### Sheets that contain sulfur compared by mean nearest-neighbour distance, electron affinity, layer spacing and band gap

For 7 sheets that contain sulfur the table gives mean nearest-neighbour distance, electron affinity, layer spacing and band gap, each value calculated at the rev-vdW-DF2 level with CP2K.

| crystal | form | mean nearest-neighbour distance (Å) | electron affinity (eV) | layer spacing (Å) | band gap (eV) |
|---|---|---|---|---|---|
| HfS2 | 3 layers | 2.5417 | 5.339 | 5.83 | 1.209 |
| GeS | 2 layers | 2.4597 | 3.634 | 5.29 | 1.532 |
| GeSnS4 | 2 layers | 2.2937 | 4.753 | 5.45 | 0.956 |
| PtS2 | turned 180°, S over S | 2.4004 | 4.782 | 6.17 | 1.406 |
| TiS3 | 2 layers | 2.2641 | 5.321 | 8.71 | 0.289 |
| Nb2Sn3S10 | 2 layers | 2.4870 | 5.760 | 5.69 | 0.388 |
| WS2 | 3 layers | 2.4186 | 4.135 | 6.21 | 1.220 |

Looking across the table, a larger band gap tends to come with a smaller electron affinity. The tendency does not hold for every pair. HfS2 has the larger band gap (1.209 eV against 0.956 eV for GeSnS4), yet its electron affinity of 5.339 eV is larger than that of GeSnS4, at 4.753 eV. If you run down the column, Nb2Sn3S10 has the largest electron affinity at 5.760 eV, and GeS has the smallest at 3.634 eV. For HfS2 and WS2 the band gap barely differs (1.209 eV, 1.220 eV), whereas the electron affinity clearly does (5.339 eV, 4.135 eV).